Band gaps for a set of crystals that contain germanium

For 11 crystals that contain germanium, the band gaps below were calculated with HSE06 in VASP. All crystal structures had first been relaxed with PBEsol. The mean atomic mass is not a calculated result. It follows from the formula.

```
crystal           mean atomic mass (u)  band gap (eV)
Zr3GeO8 (P-4m2)                   39.5            2.5
GeSnTe2 (C2/m)                   111.6            0.2
TiGeO3 (P4mm)                     33.7            2.7
GeO2 (P6_322)                     34.9            5.3
CaYGeH (P-6m2)                    50.7            0.0
Co4Si3Ge (R3)                     49.1            0.0
Cd2GePbO6 (R3)                    60.1            1.3
Zr2HfGeS8 (C222)                  57.5            1.2
Ca3GeO (Pm-3m)                    41.8            0.5
Ge6TeSe3S2 (P1)                   72.0            0.4
TiGeN2O (Cc)                      32.9            3.9
```

- As a tendency, the band gap is smaller where the mean atomic mass is higher.
- Cd2GePbO6 breaks this tendency: its mean atomic mass is higher than that of Co4Si3Ge (60.1 u against 49.1 u), yet its band gap is larger (1.3 eV against 0.0 eV).
- Another exception follows from Ge6TeSe3S2 and CaYGeH. Although Ge6TeSe3S2 has a higher mean atomic mass (72.0 u, against 50.7 u for CaYGeH), its band gap is larger: 0.4 eV against 0.0 eV.
- Split the table: 6 crystals contain oxygen, with a mean band gap of 2.7 eV. The others average 0.4 eV.